### Calculated density of states near the Fermi level and defect formation energy for point defects in crystals that contain lithium

The table listed the density of states near the Fermi level and defect formation energy of 15 point defects in crystals that contain lithium, calculated with PBEsol in VASP.

```
crystal     crystal structure                                                                                                   defect  DOS within 0.4 eV of the Fermi level (states/eV per atom)  defect formation energy (eV)
Li2Fe2CS                 P4mm                                                                         O interstitial, cell of 25 atoms                                                      0.496                        -0.033
LiLaSnP2                 Pmmm                                                                             Sn vacancy, cell of 29 atoms                                                      0.317                         0.107
Ba3LiN               P6_3/mmc                                                                             Li vacancy, cell of 29 atoms                                                      0.839                         0.381
Li2InNi                 F-43m                                                                             Ni vacancy, cell of 31 atoms                                                      0.433                         0.530
Li                        bcc                                                                        Li interstitial, cell of 55 atoms                                                      0.476                         0.577
Li2ScAg2                 C2/m                                                                      Li-on-Ag antisite, cell of 30 atoms                                                      0.473                         0.711
Li2Si                    R-3m                                                              Li vacancy (11-fold site), cell of 23 atoms                                                      0.180                         0.885
Li2FeNiO4               I-4m2                                                                      Ni-on-Fe antisite, cell of 32 atoms                                                      0.493                         0.997
LiPd                  WC type                                                                             Pd vacancy, cell of 35 atoms                                                      0.325                         1.121
LiPd2Ge               Heusler                                                                             Li vacancy, cell of 31 atoms                                                      0.479                         1.307
Li2Fe2AsP                Cmm2  Fe-on-Li antisite (next to 1 As, 4 Fe and 4 P), +1% biaxial strain in the (110) plane, cell of 24 atoms                                                      0.617                         1.440
Li2CdGe2Sn                R3m                                                                             Cd vacancy, cell of 23 atoms                                                      0.235                         1.561
LiZnPt6                P4/mmm                                               Pt vacancy (next to 2 Li, 8 Pt and 2 Zn), cell of 31 atoms                                                      0.702                         1.752
LiMgPt4                   P-6                                                                      Pt-on-Mg antisite, cell of 36 atoms                                                      0.634                         1.789
CaLi2ZrAs4               P4mm                                                                             Zr vacancy, cell of 31 atoms                                                      0.436                         5.072
```

The density of states near the Fermi level ranged from 0.180 states/eV per atom for the Li vacancy in Li2Si to 0.839 states/eV per atom for the Li vacancy in Ba3LiN. Sorting the crystals by density of states near the Fermi level left their values of defect formation energy without any clear pattern. Each defect was neutral, and its energy was referred to atoms exchanged with the pure elements.